The following values of lattice parameter c, density and volume per atom were calculated for 6 crystals of space group R-3c that contain bromine with PET-OMat-S, using UPET.

```json
[
  {"crystal": "KNaBr3", "c (Å)": 16.42, "density (g/cm³)": 2.99, "volume per atom (Å³)": 33.52},
  {"crystal": "KLiBr3", "c (Å)": 16.16, "density (g/cm³)": 3.25, "volume per atom (Å³)": 29.20},
  {"crystal": "Cs4PbBr6", "c (Å)": 17.55, "density (g/cm³)": 4.02, "volume per atom (Å³)": 45.74},
  {"crystal": "KHgBr3", "c (Å)": 18.68, "density (g/cm³)": 4.67, "volume per atom (Å³)": 34.09},
  {"crystal": "InBr3", "c (Å)": 18.42, "density (g/cm³)": 4.68, "volume per atom (Å³)": 31.44},
  {"crystal": "Cu2Br3", "c (Å)": 17.97, "density (g/cm³)": 5.52, "volume per atom (Å³)": 22.05}
]
```

As a rule, though with exceptions, the crystals with a higher density also have a larger lattice parameter c. The tendency does not hold for Cu2Br3 and KHgBr3. Although Cu2Br3 has the higher density, 5.52 g/cm³ compared with 4.67 g/cm³, its lattice parameter c of 17.97 Å is smaller than the 18.68 Å of KHgBr3.